# Data set: mean nearest-neighbour distance and density of crystals that contain zirconium

The table below gives calculated mean nearest-neighbour distance and density for 14 crystals that contain zirconium, obtained with PET-MAD-S 1.6 as implemented in UPET 0.3.1. Mean atomic mass depends only on the formula, so it is listed as given rather than computed.

| crystal | structure | mean atomic mass (u) | mean nearest-neighbour distance (Å) | density (g/cm³) |
|---|---|---|---|---|
| Zr5Sb4 | P6_3/mcm | 104.8 | 2.92 | 7.78 |
| ZrTa2C3 | C2/m | 81.5 | 2.25 | 11.54 |
| Zr3W3C5 | Cm | 80.5 | 2.11 | 10.64 |
| ZrHf3In4N8 | I4mm | 74.9 | 2.28 | 10.10 |
| ZrHf3O8 | P-42m | 62.9 | 2.06 | 9.36 |
| Zr5Al2C3 | R-3m | 54.6 | 2.44 | 5.47 |
| Zr2CN | Pnnm | 52.1 | 2.31 | 6.89 |
| Zr2NbC3 | Immm | 51.9 | 2.29 | 6.96 |
| ZrTiSi4 | Amm2 | 41.9 | 2.53 | 4.51 |
| Sr2ZrCN4 | C2/m | 41.8 | 2.11 | 5.04 |
| ZrHfTi2O8 | Cm | 41.1 | 1.91 | 5.13 |
| ZrTi7Si8 | Pmmm | 40.7 | 2.62 | 4.51 |
| ZrTiO4 | I4_1/amd | 33.8 | 1.85 | 4.57 |
| ZrSi2N4 | R3m | 29.1 | 1.85 | 4.59 |

The mean density is 4.68 g/cm³ for the 4 crystals that contain titanium and 7.84 g/cm³ for those that do not. Sorting the table by mean atomic mass shows that the density is mostly higher where the mean atomic mass is higher, though not in every case. ZrTiSi4 and ZrSi2N4 go against this tendency. The mean atomic mass of ZrTiSi4 is higher (41.9 u compared with 29.1 u), but its density, at 4.51 g/cm³, is lower than the 4.59 g/cm³ of ZrSi2N4.